This page collects the calculated distance to the site's neighbours and density of states near the Fermi level of 13 point defects in crystals that contain calcium, obtained with r2SCAN in VASP 6.6.1.

| crystal | crystal structure | defect | mean distance to neighbours (Å) | DOS within 0.4 eV of the Fermi level (states/eV per atom) |
|---|---|---|---|---|
| CaN2 | I4/mmm | P-doped, cell of 24 atoms | 1.59 | 0.442 |
| CaRuO3 | P6_322 | Y-doped, cell of 30 atoms | 2.29 | 0.568 |
| CaCuP | P6_3/mmc | Si-doped, cell of 24 atoms | 2.32 | 0.133 |
| Ca2N | R-3m | 8.33% C | 2.48 | 0.310 |
| CaPd2Ge2 | I4/mmm | 25% Ga | 2.52 | 0.486 |
| CaPd2Si2 | I4/mmm | Ge-doped, cell of 25 atoms | 2.52 | 0.486 |
| CaSiGe | R3m | 12.5% Sb | 2.65 | 0.288 |
| CaAl2 | cubic Laves | Pb-doped, cell of 24 atoms | 2.98 | 0.444 |
| CaMg3 | Fm-3m | Zn-doped, cell of 32 atoms | 3.13 | 0.466 |
| CaAgGe | P-62m | 11.1% In | 3.15 | 0.459 |
| CaIn2 | P6_3/mmc | 25% Ag | 3.18 | 0.459 |
| CaPtSi3 | I4mm | Sr-doped, cell of 25 atoms | 3.28 | 0.270 |
| CaPbBi2 | P4/mmm | 25% Ag | 3.43 | 0.446 |

Across these crystals, density of states near the Fermi level and distance to the site's neighbours do not follow each other in any clear way. P-doped CaN2 and CaPbBi2 with 25% Ag have nearly the same density of states near the Fermi level (0.442 states/eV per atom and 0.446 states/eV per atom) but clearly different distance to the site's neighbours: 1.59 Å against 3.43 Å. The highest density of states near the Fermi level belongs to Y-doped CaRuO3 at 0.568 states/eV per atom, the lowest density of states near the Fermi level to Si-doped CaCuP at 0.133 states/eV per atom.